### Computed density, formation energy and volume per atom of crystals that contain nitrogen

The following table gives the density, formation energy and volume per atom for 13 crystals that contain nitrogen. These values come from PBEsol calculations carried out in VASP. The column of mean atomic mass is determined by the formula, not by the calculations.

```json
[
  {"crystal": "ZrHf4N5", "structure": "R-3m", "density (g/cm³)": 12.729, "formation energy (eV/atom)": -1.983, "mean atomic mass (u)": 88, "volume per atom (Å³)": 11.418},
  {"crystal": "TaVCN", "structure": "R-3m", "density (g/cm³)": 10.946, "formation energy (eV/atom)": -0.857, "mean atomic mass (u)": 64, "volume per atom (Å³)": 9.781},
  {"crystal": "Nb2MoN3", "structure": "P-3m1", "density (g/cm³)": 8.709, "formation energy (eV/atom)": -0.894, "mean atomic mass (u)": 54, "volume per atom (Å³)": 10.289},
  {"crystal": "Mn6ZnAgCN", "structure": "P4mm", "density (g/cm³)": 7.950, "formation energy (eV/atom)": -0.094, "mean atomic mass (u)": 53, "volume per atom (Å³)": 11.047},
  {"crystal": "Zr4Sn2CN", "structure": "P-3m1", "density (g/cm³)": 7.568, "formation energy (eV/atom)": -1.095, "mean atomic mass (u)": 79, "volume per atom (Å³)": 17.232},
  {"crystal": "Ti2Nb2MoN5", "structure": "Cm", "density (g/cm³)": 7.510, "formation energy (eV/atom)": -1.355, "mean atomic mass (u)": 45, "volume per atom (Å³)": 9.896},
  {"crystal": "AlGaIn6N8", "structure": "Pm", "density (g/cm³)": 6.500, "formation energy (eV/atom)": -0.220, "mean atomic mass (u)": 56, "volume per atom (Å³)": 14.333},
  {"crystal": "YSc2In2N5", "structure": "Amm2", "density (g/cm³)": 6.382, "formation energy (eV/atom)": -1.090, "mean atomic mass (u)": 48, "volume per atom (Å³)": 12.450},
  {"crystal": "AgNO3", "structure": "R3m", "density (g/cm³)": 4.696, "formation energy (eV/atom)": -0.304, "mean atomic mass (u)": 34, "volume per atom (Å³)": 12.014},
  {"crystal": "Ti2AlN", "structure": "P6_3/mmc", "density (g/cm³)": 4.406, "formation energy (eV/atom)": -1.304, "mean atomic mass (u)": 34, "volume per atom (Å³)": 12.881},
  {"crystal": "ZrSi2N4", "structure": "Pm", "density (g/cm³)": 3.981, "formation energy (eV/atom)": -1.144, "mean atomic mass (u)": 29, "volume per atom (Å³)": 12.122},
  {"crystal": "AlGaPN", "structure": "Pmm2", "density (g/cm³)": 3.903, "formation energy (eV/atom)": -0.524, "mean atomic mass (u)": 35, "volume per atom (Å³)": 15.070},
  {"crystal": "Sc2AlB3N6", "structure": "P31m", "density (g/cm³)": 3.442, "formation energy (eV/atom)": -0.889, "mean atomic mass (u)": 19, "volume per atom (Å³)": 9.382}
]
```

Of the crystals in the table, ZrHf4N5 has the highest density (12.729 g/cm³) and Sc2AlB3N6 the lowest density (3.442 g/cm³). A higher density is, in most cases, accompanied by a higher mean atomic mass. Nb2MoN3 departs from this trend. Its density is higher than that of Zr4Sn2CN (8.709 g/cm³ against 7.568 g/cm³), yet its mean atomic mass is lower (54 u against 79 u). Zr4Sn2CN is less dense than Nb2MoN3 although its atoms are heavier, because they take up more room (17.232 Å³ per atom against 10.289 Å³). Averaged over the 4 crystals that contain aluminium, the density is 4.563 g/cm³, against 7.830 g/cm³ for the other crystals.

These calculations do not establish that every listed crystal can be made. Some are known only on paper.